Listed below are defect formation energy, outward shift of the neighbours and maximum shift of a host atom for 8 point defects in crystals that contain arsenic. None of the values is measured, since all come from SevenNet-l3i5 calculations in SevenNet 0.13.0.

```
crystal       crystal structure                                                defect  defect formation energy (eV)  mean outward shift of neighbours (Å)  max. shift of a host atom (Å)
Al2Ga3In2As7                 Cm  As vacancy (next to 3 Al and 1 In), cell of 27 atoms                          2.95                                -0.365                          1.312
Al2Ga3InAs6                P3m1            As vacancy (site 4 of 6), cell of 35 atoms                          2.67                                -0.155                          0.742
Ga2AsP                     Cmm2            Ga vacancy (site 4 of 4), cell of 31 atoms                          2.59                                -0.220                          0.313
LaOs4As12                  Im-3                          Os vacancy, cell of 33 atoms                          2.06                                -0.056                          0.059
BaSrCd4As4                P-3m1     Cd-on-As antisite (4-fold site), cell of 30 atoms                          1.59                                 0.167                          0.181
Al3In3AsP5                 P3m1     In-on-Al antisite (site 3 of 3), cell of 36 atoms                          0.57                                 0.147                          0.170
ZnSnSbAs                    R3m                          Sb vacancy, cell of 27 atoms                          0.52                                -0.310                          0.589
K4ZnAsP                     R3m                    P-on-As antisite, cell of 28 atoms                          0.21                                -0.060                          0.084
```

Where the maximum shift of a host atom is larger, the outward shift of the neighbours is usually smaller. The trend does not hold for the Cd-on-As antisite in BaSrCd4As4 relative to the Os vacancy in LaOs4As12. The maximum shift of a host atom is larger for the Cd-on-As antisite in BaSrCd4As4 (0.181 Å) than for the Os vacancy in LaOs4As12 (0.059 Å). The outward shift of the neighbours of the Cd-on-As antisite in BaSrCd4As4 (0.167 Å) is nonetheless larger than that of the Os vacancy in LaOs4As12 (-0.056 Å).

The Cd-on-As antisite in BaSrCd4As4 shows the largest outward shift of the neighbours in the table, with 0.167 Å. The As vacancy in Al2Ga3In2As7 lies at the other end, with -0.365 Å. Crystals that contain gallium number 3 in this table. Their mean outward shift of the neighbours is -0.247 Å, compared with -0.022 Å for the others. Only neutral defects are treated. The reference for the exchanged atoms is the pure elements.